**A comparison of volume per atom, band gap and density among crystals of space group P-3m1 that contain phosphorus**

Using r2SCAN calculations run in the unnamed code, the volume per atom, band gap and density were determined for 6 crystals of space group P-3m1 that contain phosphorus. The results are shown below. The mean atomic mass listed in the table is obtained from the formula, not from the calculations.

```
crystal,volume per atom (Å³),band gap (eV),density (g/cm³),mean atomic mass (u)
Hf2PC,15.165,0.00,10.9,99.99
Ti3PO2,11.478,0.00,5.0,34.43
SrZn2P2,20.475,1.09,4.5,56.07
InBP2,17.252,0.00,4.5,46.89
MgZn2P2,17.268,0.93,4.2,43.40
CaZn2P2,19.004,1.11,4.1,46.56
```

No steady rise or fall of the band gap is seen in MgZn2P2 0.93 eV, CaZn2P2 1.11 eV, SrZn2P2 1.09 eV, a series whose members differ only in one element taken from successive rows of the same group. The volume per atom and the band gap broadly rise together. Where the volume per atom is larger, the band gap is usually larger too.

Comparing SrZn2P2 with CaZn2P2 shows a departure from the tendency: SrZn2P2 has the larger volume per atom (20.475 Å³ versus 19.004 Å³) but the smaller band gap (1.09 eV versus 1.11 eV). Averaged over the 3 crystals that contain zinc, the band gap is 1.04 eV, compared with 0.00 eV for the others.